### Density, density of states near the Fermi level and volume per atom of crystals of two elements

The density, density of states near the Fermi level and volume per atom given here for 11 crystals of two elements are results of HSE12s calculations carried out with the unnamed code.

<table>
<tr><th>crystal</th><th>density (g/cm³)</th><th>DOS within 0.2 eV of the Fermi level (states/eV per atom)</th><th>volume per atom (Å³)</th></tr>
<tr><td>Ti2Ni (I4/mcm)</td><td>5.87</td><td>0.76</td><td>14.550</td></tr>
<tr><td>TiNi3 (Cu3Au type)</td><td>8.29</td><td>0.31</td><td>11.219</td></tr>
<tr><td>W2C (P-31m)</td><td>17.15</td><td>0.45</td><td>12.258</td></tr>
<tr><td>TiCu (P4/nmm)</td><td>6.48</td><td>0.47</td><td>14.284</td></tr>
<tr><td>Au7Sn (Fm-3m)</td><td>17.06</td><td>0.26</td><td>18.225</td></tr>
<tr><td>Pt7Sn (Fm-3m)</td><td>19.78</td><td>0.89</td><td>15.574</td></tr>
<tr><td>Zn2Si (antifluorite)</td><td>5.07</td><td>0.17</td><td>17.357</td></tr>
<tr><td>Al5Cu (C2/m)</td><td>3.53</td><td>0.37</td><td>15.564</td></tr>
<tr><td>Hf2Ni (I4/mcm)</td><td>12.78</td><td>0.44</td><td>18.005</td></tr>
<tr><td>HgS (rock salt)</td><td>9.26</td><td>0.34</td><td>20.864</td></tr>
<tr><td>Zr2Ni (I4/mcm)</td><td>7.29</td><td>0.67</td><td>18.298</td></tr>
</table>

The highest density of states near the Fermi level in the table is found for Pt7Sn (0.89 states/eV per atom), the lowest for Zn2Si (0.17 states/eV per atom). For these crystals, the density shows no clear dependence on the density of states near the Fermi level. In the series Ti2Ni 0.76 states/eV per atom, Zr2Ni 0.67 states/eV per atom, Hf2Ni 0.44 states/eV per atom, one element moves down its group at each step, and the density of states near the Fermi level falls each time.